Films that contain phosphorus and their calculated electron affinity and band gap

Calculations with GPAW at the r2SCAN level supply the electron affinity and band gap of the 15 films that contain phosphorus assembled in the table. All crystals were first relaxed at the PBEsol level, and these structures were then used throughout.

<table>
<tr><th>crystal</th><th>crystal structure</th><th>film</th><th>electron affinity (eV)</th><th>band gap (eV)</th></tr>
<tr><td>BP(110)</td><td>zinc blende</td><td>11.2 Å</td><td>5.27</td><td>0.47</td></tr>
<tr><td>Al2GaP3(100)</td><td>Imm2</td><td>5.8 Å</td><td>5.12</td><td>0.66</td></tr>
<tr><td>Al3As2P(11-20)</td><td>P3m1</td><td>9.9 Å</td><td>4.59</td><td>1.13</td></tr>
<tr><td>InP(110)</td><td>zinc blende</td><td>6.2 Å</td><td>4.59</td><td>0.81</td></tr>
<tr><td>GaInAsP(11-20)</td><td>P3m1</td><td>6.1 Å</td><td>4.49</td><td>1.03</td></tr>
<tr><td>GaP(110)</td><td>zinc blende</td><td>13.5 Å</td><td>4.36</td><td>1.22</td></tr>
<tr><td>AlGa3As2P2(010)</td><td>Cm</td><td>9.8 Å</td><td>4.36</td><td>1.14</td></tr>
<tr><td>AlP(110)</td><td>zinc blende</td><td>7.7 Å</td><td>4.35</td><td>1.71</td></tr>
<tr><td>Al4GaP5(100)</td><td>Imm2</td><td>7.7 Å</td><td>4.27</td><td>1.71</td></tr>
<tr><td>Al5As4P(100)</td><td>Imm2</td><td>8.0 Å</td><td>4.21</td><td>1.53</td></tr>
<tr><td>Ga3AsP2(010)</td><td>Cm</td><td>17.5 Å</td><td>4.14</td><td>1.27</td></tr>
<tr><td>GaIn2P3(100)</td><td>I-4m2</td><td>8.1 Å</td><td>3.99</td><td>1.43</td></tr>
<tr><td>AlGaBP3(010)</td><td>Imm2</td><td>3.6 Å</td><td>3.86</td><td>1.55</td></tr>
<tr><td>AlGa2AsP2(100)</td><td>I-4m2</td><td>3.9 Å</td><td>3.61</td><td>2.10</td></tr>
<tr><td>SrCaPBr(110)</td><td>P4/mmm</td><td>9.2 Å</td><td>2.50</td><td>0.89</td></tr>
</table>

The data suggest that the electron affinity is generally smaller in crystals whose band gap is larger. One departure from the trend concerns AlP(110) and SrCaPBr(110). Although the band gap of AlP(110) is larger, at 1.71 eV compared with 0.89 eV, its electron affinity is larger, 4.35 eV against 2.50 eV. The electron affinity spans the range from 2.50 eV for SrCaPBr(110) to 5.27 eV for BP(110).